This table contains calculated values of the mean nearest-neighbour distance, work function and surface energy for 7 films with (101) faces. The calculations were made with r2SCAN in the unnamed code.

| crystal | crystal structure | film | mean nearest-neighbour distance (Å) | work function (eV) | surface energy (J/m²) |
|---|---|---|---|---|---|
| Ti2N(101) | rutile | 10.2 Å | 2.0357 | 3.03 | 2.742 |
| V8Au(101) | I4/mmm | 8.7 Å | 2.4353 | 3.72 | 2.696 |
| Ti5Ru4W(101) | P4/mmm | 9.0 Å | 2.5484 | 3.66 | 3.038 |
| NiPdSn4(101) | P4/mmm | 7.3 Å | 2.6867 | 4.48 | 0.588 |
| Ti5AlSb2(101) | I4/mcm | 4.6 Å | 2.6945 | 4.00 | 1.576 |
| Th2Cu(101) | I4/mcm | 11.1 Å | 2.9097 | 3.15 | 1.290 |
| Th2Ga(101) | I4/mcm | 9.1 Å | 3.0501 | 3.13 | 1.263 |

The surface energy mostly decreases as the mean nearest-neighbour distance increases. An exception is Th2Cu(101): its mean nearest-neighbour distance is larger than that of NiPdSn4(101) (2.9097 Å against 2.6867 Å), yet its surface energy is higher (1.290 J/m² against 0.588 J/m²).

Ti5Ru4W(101) has the highest surface energy of the table, 3.038 J/m², and NiPdSn4(101) the lowest, 0.588 J/m². For NiPdSn4(101) and Ti5AlSb2(101), the mean nearest-neighbour distance is almost the same (2.6867 Å, 2.6945 Å), whereas the surface energy is clearly different (0.588 J/m², 1.576 J/m²).